Point defects in crystals that contain iridium, calculated change in volume per atom and substitution energy

Below are change in volume per atom and substitution energy of 9 point defects in crystals that contain iridium. All values were calculated with PET-MAD-S 1.6 in UPET.

```
crystal     crystal structure                      defect  change in volume (%)  substitution energy (eV)
PdIrGe                 P4/nmm  Bi-doped, cell of 24 atoms                   3.0                     1.464
Ti6Al16Ir7              Fm-3m  Sn-doped, cell of 29 atoms                   1.8                     1.567
LaGa2PtIr                Cmme  Sn-doped, cell of 30 atoms                   1.3                     0.532
IrO2                   rutile  Pt-doped, cell of 24 atoms                   0.4                     1.170
BaIrGe                 P4/nmm  As-doped, cell of 48 atoms                  -0.3                    -0.192
BaGa6Ir                P4/mmm   K-doped, cell of 32 atoms                  -0.3                     1.771
VIr3                   I4/mmm  Cu-doped, cell of 32 atoms                  -0.4                     0.617
YIr2              cubic Laves  Cu-doped, cell of 24 atoms                  -0.7                     0.499
Ir2P             antifluorite   B-doped, cell of 24 atoms                  -1.5                     1.553
```

The change in volume per atom is largest for Bi-doped PdIrGe, at 3.0 %, and smallest for B-doped Ir2P, at -1.5 %. Here the change in volume per atom says little about the substitution energy.

The defects are neutral. Their energies refer to atoms exchanged with the pure elements.